Table of maximum shift of a host atom, outward shift of the neighbours and defect formation energy for point defects in crystals that contain nitrogen

For 12 point defects in crystals that contain nitrogen, this entry gives maximum shift of a host atom, outward shift of the neighbours and defect formation energy as obtained from MACE-MPA-0 calculations in MACE 0.3.16.

| crystal | crystal structure | defect | max. shift of a host atom (Å) | mean outward shift of neighbours (Å) | defect formation energy (eV) |
|---|---|---|---|---|---|
| Ga5InN6 | Pm | N vacancy (site 5 of 6), cell of 23 atoms | 0.249 | −0.11 | 1.8 |
| Si3Ge3N8 | R-3m | Si vacancy, cell of 27 atoms | 0.179 | 0.14 | 8.7 |
| MgSiN2 | I-42d | Mg vacancy, cell of 31 atoms | 0.224 | 0.05 | 5.3 |
| GaInN2 | P3m1 | N vacancy (next to 1 Ga and 3 In), cell of 35 atoms | 0.217 | −0.13 | 1.1 |
| Mg2SiGeN4 | I-4 | Mg vacancy (site 2 of 2), cell of 39 atoms | 0.229 | 0.09 | 5.6 |
| Ga2CdGeN4 | I-4 | Ge-on-Cd antisite, cell of 32 atoms | 0.265 | −0.26 | 0.6 |
| GaAl3N4 | Pm-3m | N-on-Al antisite, cell of 32 atoms | 0.321 | 0.07 | 8.8 |
| GaInSbN | R3m | Ga-on-In antisite, cell of 28 atoms | 0.207 | −0.21 | 0.0 |
| Zr6CN3 | R3 | C-on-N antisite (site 3 of 3), cell of 30 atoms | 0.021 | 0.02 | 1.7 |
| ZrMoN2 | P-6m2 | Mo-on-Zr antisite, cell of 32 atoms | 0.536 | −0.06 | 2.1 |
| Zr6CN5 | P-3m1 | N vacancy (site 3 of 3), cell of 35 atoms | 0.066 | 0.06 | 2.9 |
| Y2Sc2InN5 | C2/m | Sc-on-Y antisite, cell of 30 atoms | 0.077 | −0.07 | −0.4 |

The outward shift of the neighbours ranges from −0.26 Å for the Ge-on-Cd antisite in Ga2CdGeN4 to 0.14 Å for the Si vacancy in Si3Ge3N8. The defect formation energy and the outward shift of the neighbours mostly rise together in this table. The N vacancy in GaInN2 runs against this tendency: its defect formation energy of 1.1 eV is higher than that of the Sc-on-Y antisite in Y2Sc2InN5 (−0.4 eV), yet its outward shift of the neighbours, −0.13 Å, is smaller than the −0.07 Å of the Sc-on-Y antisite in Y2Sc2InN5. Averaged over the 3 crystals that contain silicon, the outward shift of the neighbours is 0.09 Å, against −0.08 Å for the rest. Neutral defects are assumed throughout, with energies for atoms exchanged with the pure elements.